For 14 crystals of space group Pmmm, we collect here the density of states near the Fermi level and Fermi velocity as calculated with r2SCAN using GPAW. All calculations start from structures that had already been relaxed with PBEsol. Note on the columns: the mean atomic mass is derived from the formula, not from the calculations.

| crystal | mean atomic mass (u) | DOS within 0.2 eV of the Fermi level (states/eV per atom) | mean Fermi velocity (×10⁵ m/s) |
|---|---|---|---|
| ScVAl2 | 37.47 | 0.715 | 3.003 |
| Ti2AlGa | 48.11 | 0.711 | 3.663 |
| V2SiGe | 50.65 | 0.647 | 4.454 |
| ZrNbSi2 | 60.08 | 0.521 | 5.588 |
| ScZrGa2 | 68.91 | 0.739 | 3.719 |
| TiTaAl2 | 70.70 | 0.543 | 4.648 |
| TiAl2W | 71.42 | 0.464 | 4.509 |
| Fe2NiPt | 91.37 | 0.560 | 4.882 |
| FeCoNiPt | 92.14 | 0.505 | 4.690 |
| V2GePb | 95.43 | 0.836 | 3.614 |
| Ti2HgSn | 103.76 | 0.694 | 3.419 |
| Ta2AlGa | 114.65 | 0.347 | 6.268 |
| TaNbW2 | 160.38 | 0.687 | 6.517 |
| TaW2Mo | 161.15 | 0.379 | 7.837 |

In this set the Fermi velocity and the density of states near the Fermi level pull in opposite directions: where the Fermi velocity is higher, the density of states near the Fermi level is mostly lower. Still, there are departures from the trend, such as TaNbW2 and TiAl2W. Here TaNbW2 has the higher Fermi velocity, at 6.517 ×10⁵ m/s against 4.509 ×10⁵ m/s, while its density of states near the Fermi level is higher, at 0.687 states/eV per atom against 0.464 states/eV per atom. ScZrGa2 and Ti2HgSn also go against the tendency. With 3.719 ×10⁵ m/s, ScZrGa2 has the higher Fermi velocity of the two (Ti2HgSn: 3.419 ×10⁵ m/s), but its density of states near the Fermi level of 0.739 states/eV per atom is higher than the 0.694 states/eV per atom found for Ti2HgSn. At one end of the range sits TaW2Mo, with a Fermi velocity of 7.837 ×10⁵ m/s. At the other end is ScVAl2, with 3.003 ×10⁵ m/s.